The table below lists minimum optical phonon frequency, maximum zone-centre phonon frequency without LO shift and mean nearest-neighbour distance for 16 crystals of two elements, all calculated with PBEsol in the unnamed plane-wave code.

| crystal | structure | min. optical phonon at Γ (cm⁻¹) | max. phonon at Γ, no LO shift (cm⁻¹) | mean nearest-neighbour distance (Å) |
|---|---|---|---|---|
| AlAg7 | Fm-3m | 51 | 198.43 | 2.8560 |
| Ag4Pt | Immm | 60 | 175.28 | 2.8125 |
| CdTe | wurtzite | 27 | 143.62 | 2.8092 |
| In3Ni2 | P-3m1 | 111 | 211.41 | 2.6126 |
| NiSn | NiAs type | 138 | 262.33 | 2.5496 |
| Cu7Rh | Fm-3m | 109 | 283.24 | 2.5469 |
| NiSb2 | Pnnm | 87 | 245.49 | 2.5155 |
| Ga4Ru3 | C2/m | 67 | 267.93 | 2.5139 |
| Ga3Cu2 | P-3m1 | 89 | 231.59 | 2.4647 |
| SrH2 | Pnma | 81 | 1059.20 | 2.4471 |
| Ge3P4 | P31c | 52 | 388.83 | 2.3380 |
| Hf6C5 | C2/m | 136 | 675.42 | 2.2313 |
| HfO2 | P4_2/nmc | 78 | 662.77 | 2.0614 |
| Se2C | C222_1 | −56 | 656.50 | 1.9881 |
| AlN | R3m | 136 | 843.80 | 1.8934 |
| ThC12 | Fm-3m | −679 | 982.10 | 1.5736 |

For ThC12 the mean nearest-neighbour distance is 1.5736 Å, the smallest in the set, whereas AlAg7 reaches 2.8560 Å, the largest. Crystals with a larger mean nearest-neighbour distance mostly have a lower maximum zone-centre phonon frequency without LO shift, though not in every case. SrH2 goes against this: its mean nearest-neighbour distance is larger than that of Se2C (2.4471 Å against 1.9881 Å), yet its maximum zone-centre phonon frequency without LO shift is higher, 1059.20 cm⁻¹ against 656.50 cm⁻¹. One more exception concerns Cu7Rh and Ga3Cu2. The mean nearest-neighbour distance is 2.5469 Å for Cu7Rh and 2.4647 Å for Ga3Cu2, so the mean nearest-neighbour distance of Cu7Rh is larger. Even so, Cu7Rh ends up with a maximum zone-centre phonon frequency without LO shift of 283.24 cm⁻¹, which is higher than the 231.59 cm⁻¹ of Ga3Cu2. With mean nearest-neighbour distance values of 2.4647 Å and 2.4471 Å, Ga3Cu2 and SrH2 are nearly matched, whereas their maximum zone-centre phonon frequency without LO shift comes out at 231.59 cm⁻¹ and 1059.20 cm⁻¹.

In the table above, any negative phonon frequency should be read as an imaginary one. That tells you the structure is not stable as it stands.